# Results for crystals of space group P-31m that contain carbon: density and lattice parameter a

The values in this table come from PET-OMat-S calculations in UPET 0.3.1 and cover the density and lattice parameter a of 9 crystals of space group P-31m that contain carbon.

```
crystal,density (g/cm³),a (Å)
Zr4Al2CN,5.4,5.70
Zr3C2N,6.8,5.70
Nb2C,7.7,5.46
Ta2C,14.8,5.42
Nb6CN2,7.9,5.42
Nb6C5N,7.7,5.36
Ta6CN2,15.2,5.34
W2C,16.6,5.27
Mo2C,9.0,5.23
```

For the 5 crystals that contain nitrogen, the mean lattice parameter a comes to 5.50 Å. The remaining crystals average 5.34 Å. A larger lattice parameter a tends to go with a lower density in this table. The tendency does not hold between Ta6CN2 and Mo2C: the lattice parameter a is 5.34 Å for Ta6CN2 and 5.23 Å for Mo2C, but the density is 15.2 g/cm³ for Ta6CN2 and 9.0 g/cm³ for Mo2C, so Ta6CN2 has the higher density.